# Values of mean nearest-neighbour distance, lattice parameter c and density in crystals of space group P4/nmm

Below are calculated mean nearest-neighbour distance, lattice parameter c and density for 10 crystals of space group P4/nmm. The values come from LDA calculations run in ABINIT.

| crystal | mean nearest-neighbour distance (Å) | c (Å) | density (g/cm³) |
|---|---|---|---|
| LiBeP | 2.3021 | 5.8740 | 2.11 |
| LiBeAs | 2.3890 | 6.0550 | 3.70 |
| HfAu | 2.7884 | 6.1801 | 17.19 |
| LiBeSb | 2.5951 | 6.4034 | 4.51 |
| BaIF | 2.9257 | 7.6952 | 5.87 |
| KCdAs | 2.9425 | 7.7198 | 4.93 |
| KCdSb | 3.0976 | 8.0140 | 5.13 |
| KCdBi | 3.1635 | 8.1305 | 6.40 |
| HfCd | 3.0006 | 8.6920 | 12.24 |
| PbIF | 2.7718 | 8.6974 | 7.90 |

- KCdBi marks the upper end of the mean nearest-neighbour distance range with 3.1635 Å, and LiBeP the lower end with 2.3021 Å.
- Where the mean nearest-neighbour distance is larger, the lattice parameter c is usually larger too.
- Compare KCdAs and PbIF: mean nearest-neighbour distance 2.9425 Å and 2.7718 Å, lattice parameter c 7.7198 Å and 8.6974 Å. Despite the larger mean nearest-neighbour distance, KCdAs has the smaller lattice parameter c.
- A similar mean nearest-neighbour distance does not imply a similar lattice parameter c: HfAu has 2.7884 Å and 6.1801 Å, PbIF has 2.7718 Å and 8.6974 Å.